### On the volume per atom, formation energy, Debye temperature and density of crystals of three elements

Calculations with PBEsol in the unnamed code gave the volume per atom, formation energy, Debye temperature and density listed here for 6 crystals of three elements.

\begin{tabular}{lrrrrr}
\hline
crystal & structure & volume per atom (Å³) & formation energy (eV/atom) & elastic Debye temperature (K) & density (g/cm³) \\
\hline
Sc4Al3Ru & Im-3m & 18.0 & -0.503 & 474.48 & 4.2 \\
In7As6P & R3m & 27.8 & -0.191 & 243.17 & 5.5 \\
YSc3Cu4 & Im-3m & 17.4 & -0.237 & 344.95 & 5.7 \\
Ti3MoC4 & I4/mmm & 9.9 & -0.759 & 918.47 & 6.0 \\
Cr4AlGa & P4/nmm & 12.1 & -0.090 & 562.80 & 6.9 \\
Hf3VN4 & Pm-3m & 10.9 & -1.655 & 560.53 & 12.2 \\
\hline
\end{tabular}

The lowest Debye temperature in the table belonged to In7As6P (243.17 K), the highest to Ti3MoC4 (918.47 K). As a tendency, crystals with a higher Debye temperature showed a smaller volume per atom. A counterexample was Sc4Al3Ru compared with YSc3Cu4. Its Debye temperature of 474.48 K exceeded the 344.95 K of YSc3Cu4, but its volume per atom of 18.0 Å³ was larger than the 17.4 Å³ of YSc3Cu4.